Computed band gap and mean nearest-neighbour distance for a set of crystals that contain yttrium

The following table reports calculated band gap and mean nearest-neighbour distance for 12 crystals that contain yttrium. The calculations were made with PBEsol, and Quantum ESPRESSO was used throughout.

| crystal | band gap (eV) | mean nearest-neighbour distance (Å) |
|---|---|---|
| LiY6In (P-6m2) | 0.000 | 3.33 |
| Y3SbP2 (Immm) | 0.000 | 2.81 |
| YCl3 (P6_3/m) | 3.982 | 2.75 |
| LaYRu6Si4 (Pmmm) | 0.000 | 2.54 |
| Y2Sc3N5 (I4/mmm) | 0.000 | 2.23 |
| YSc5N6 (Cmmm) | 0.000 | 2.22 |
| YScAlN3 (Imm2) | 0.480 | 2.15 |
| YCuSO (P-6m2) | 1.249 | 2.14 |
| Y2CuAgO4 (P-6m2) | 2.256 | 2.01 |
| LaYTaNbO8 (P2) | 3.527 | 1.99 |
| LaYAl2O6 (R-3) | 4.592 | 1.99 |
| YAlO3 (Pnma) | 5.667 | 1.97 |

At the upper end of the range in mean nearest-neighbour distance stands LiY6In, with 3.33 Å. At the lower end stands YAlO3, with 1.97 Å. As a rule, the band gap and the mean nearest-neighbour distance move in opposite directions in this table, although individual crystals may depart from this. Compare YCl3 and YScAlN3: the band gap is larger for YCl3 (3.982 eV against 0.480 eV), whereas the mean nearest-neighbour distance of YCl3 is larger (2.75 Å against 2.15 Å). This does not follow the tendency.

It is common for PBEsol to give band gaps smaller than measured ones.